### Densities of states near the Fermi level across crystals of space group P6_3mc

Calculations with PBE in SIESTA supplied the densities of states near the Fermi level shown for the 12 crystals of space group P6_3mc in this table. The geometries are taken from an earlier relaxation carried out with PBEsol. The column of mean atomic masses is derived from the formulas and is independent of the calculations.

| crystal | DOS within 0.2 eV of the Fermi level (states/eV per atom) | mean atomic mass (u) |
|---|---|---|
| LiAlPCl | 0.41 | 25.09 |
| MoSiC2 | 0.43 | 37.01 |
| NbCrAlC | 0.54 | 45.97 |
| CrAlMoC | 0.66 | 46.73 |
| TaSiC2 | 0.35 | 58.26 |
| WSiC2 | 0.46 | 58.99 |
| TaCrAlC | 0.54 | 67.98 |
| CrAlWC | 0.72 | 68.71 |
| BaReO3 | 0.47 | 74.31 |
| ScTaInC | 0.28 | 88.18 |
| LiTlGe | 0.17 | 94.65 |
| LaCdGe | 0.80 | 107.98 |

- The highest density of states near the Fermi level in the set belongs to LaCdGe (0.80 states/eV per atom), and the lowest belongs to LiTlGe (0.17 states/eV per atom).
- No consistent pattern links the density of states near the Fermi level to the mean atomic mass among these crystals.
- Averaged over the 4 crystals that contain chromium, the density of states near the Fermi level is 0.61 states/eV per atom, against 0.42 states/eV per atom for the rest.

Calculations of this kind do not show whether all of these crystals can actually be made, and some of them exist only on paper.